The table below lists the band gap and formation energy of 8 crystals that contain germanium, which I calculated with LDA in CP2K 2026.2. The mean atomic mass in the table is not a result of the calculations. It follows directly from the formula.

| crystal | mean atomic mass (u) | band gap (eV) | formation energy (eV/atom) |
|---|---|---|---|
| Si2GeO6 (C222) | 24.98 | 5.2 | -2.60 |
| ZnCuAgGeS4 (I-4) | 54.71 | 0.4 | -0.53 |
| Ge15Sn (P3m1) | 75.51 | 0.0 | 0.03 |
| GeSn2Pb3P6 (P31m) | 93.12 | 0.5 | 0.10 |
| SiGe2Pb (Pmm2) | 95.14 | 0.0 | 0.20 |
| GePb (I-4m2) | 139.91 | 0.0 | 0.26 |
| Si5Ge2SnC4 (R3) | 37.70 | 0.6 | 0.30 |
| SiGe3C2 (P3m1) | 45.00 | 0.0 | 0.42 |

As a rough rule, the larger the band gap, the lower the mean atomic mass, with some exceptions. I would point to GeSn2Pb3P6 and SiGe3C2 as a case that goes against this. Although GeSn2Pb3P6 has the larger band gap (0.5 eV, compared with 0.0 eV), its mean atomic mass (93.12 u) is higher than that of SiGe3C2 (45.00 u). As a rule, the band gaps I get from LDA are smaller than those measured.